# Mean nearest-neighbour distance and minimum direct gap across crystals that contain gallium

For 16 crystals that contain gallium I calculated the mean nearest-neighbour distance and minimum direct gap with LDA, using GPAW, and collected the results below. The mean atomic mass column isn't a calculated result. It follows directly from the formula.

| crystal | structure | mean nearest-neighbour distance (Å) | minimum direct gap (eV) | mean atomic mass (u) |
|---|---|---|---|---|
| LiGaO2 | Pna2_1 | 1.89 | 3.2 | 27.17 |
| GaAlN2 | R3m | 1.90 | 2.8 | 31.18 |
| ScGaN2 | P-4m2 | 2.00 | 2.9 | 35.67 |
| ScGaN2 | P3m1 | 1.99 | 2.4 | 35.67 |
| Ga2O3 | R-3c | 1.94 | 3.0 | 37.49 |
| AlGa3P4 | P3m1 | 2.35 | 1.4 | 45.01 |
| Al2Ga2AsP3 | Pm | 2.36 | 1.3 | 45.16 |
| Ga3AsP2 | Imm2 | 2.37 | 1.3 | 57.67 |
| Al2GaAs3 | Imm2 | 2.44 | 1.4 | 58.08 |
| Ba2TaGaO6 | Fm-3m | 2.15 | 4.0 | 62.13 |
| Al2GaSb2P | Imm2 | 2.45 | 0.6 | 66.36 |
| Ga4As3P | P3m1 | 2.40 | 0.7 | 66.83 |
| Ga3AlAs4 | P3m1 | 2.44 | 0.6 | 66.98 |
| AlGaSbAs | I2_12_12_1 | 2.49 | 0.8 | 73.35 |
| GaSe | C2/m | 2.43 | 1.1 | 74.35 |
| GaAlSb2 | P-4m2 | 2.63 | 0.6 | 85.06 |

- 3 of the crystals contain oxygen. Their minimum direct gap averages 3.4 eV, while the others come to 1.4 eV.
- There is a rough inverse trend. A larger minimum direct gap usually comes with a smaller mean nearest-neighbour distance.
- Ba2TaGaO6 and GaAlN2 go against this. Ba2TaGaO6 has the larger minimum direct gap of the two (4.0 eV against 2.8 eV), yet its mean nearest-neighbour distance is larger: 2.15 Å against 1.90 Å.